# Calculated outward shift of the neighbours and maximum shift of a host atom for point defects in crystals that contain sulfur

The table lists outward shift of the neighbours and maximum shift of a host atom for 7 point defects in crystals that contain sulfur, all calculated with MACE-MPA-0+D3(BJ) in MACE 0.3.16.

```
crystal,crystal structure,defect,mean outward shift of neighbours (Å),max. shift of a host atom (Å)
Hf5SeS9,P3m1,"Se-on-S antisite (site 9 of 9), cell of 45 atoms",0.0,0.05
WMoS4,P-6m2,"S-on-Mo antisite, cell of 24 atoms",0.0,0.10
HfPtS4,C2/m,"Pt vacancy, cell of 35 atoms",0.1,0.32
Mo4Te3SeS4,Cm,"Te-on-Mo antisite (next to 4 S and 2 Te), cell of 24 atoms",0.2,0.45
SnSeS,P3m1,"Se vacancy (site 2 of 2), cell of 23 atoms",0.0,0.54
Ga4TeSeS2,P3m1,"Ga vacancy (site 2 of 4), cell of 31 atoms",0.1,0.82
Cu2HgGeS4,I-42m,"S vacancy, +1.5% biaxial strain in the (001) plane, cell of 31 atoms",-0.2,1.32
```

The largest maximum shift of a host atom in the table belongs to the S vacancy in Cu2HgGeS4 (1.32 Å), the smallest maximum shift of a host atom to the Se-on-S antisite in Hf5SeS9 (0.05 Å). Across these crystals, outward shift of the neighbours and maximum shift of a host atom do not follow each other in any evident way.